# Band gaps across crystals of space group Pmn2_1

For 9 crystals of space group Pmn2_1, I give the band gaps below. These are calculated values, obtained with PBE+D3(BJ) as implemented in CP2K 2026.2. The crystal structures were relaxed beforehand with PBE. I took the mean atomic mass from the formula, not from the calculations. These calculations do not show whether every one of these crystals can be made, and some exist only on paper.

```
crystal     band gap (eV)  mean atomic mass (u)
Li3PO4              5.860                    14
Li3AsO4             4.115                    20
GaAlN2              2.730                    31
Mg3AlBS6            2.509                    28
InAlN2              0.987                    42
GaInN2              0.321                    53
SrCa2MgPb2          0.000                   101
SrCa2MgSi2          0.000                    41
SrCa2MgSn2          0.000                    72
```

Mean band gap: 0.000 eV for the 3 crystals that contain calcium, 2.754 eV for all others. Crystals with a higher mean atomic mass mostly have a smaller band gap, though not in every case. GaInN2 and SrCa2MgSi2 do not fit the tendency. With 53 u against 41 u, GaInN2 has the higher mean atomic mass, while its band gap of 0.321 eV is larger than the 0.000 eV of SrCa2MgSi2.